Listed are 6 crystals that contain oxygen with their effective hole mass and band gap, as calculated with LAK in VASP 6.6.1. All structures had been relaxed with PBEsol before these calculations. Unlike the other columns, the mean atomic mass comes from the formula alone.

| crystal | structure | hole mass (mₑ) | mean atomic mass (u) | band gap (eV) |
|---|---|---|---|---|
| La2ScAlO6 | P4/mmm | 0.8 | 44.58 | 3.532 |
| Cd2GePbO6 | R3 | 2.5 | 60.06 | 0.674 |
| BaSrZrTiO6 | Pmm2 | 1.4 | 46.00 | 2.974 |
| AlInGeSnO6 | R3 | 1.6 | 42.91 | 1.986 |
| TiSnPb2O6 | Fm-3m | 0.6 | 67.70 | 3.394 |
| TiO2 | Pbca | 1.5 | 26.62 | 2.944 |

Where the band gap is larger, the effective hole mass is mostly smaller. One exception is La2ScAlO6 compared with TiSnPb2O6: its band gap is larger (3.532 eV against 3.394 eV), but its effective hole mass is larger (0.8 mₑ against 0.6 mₑ).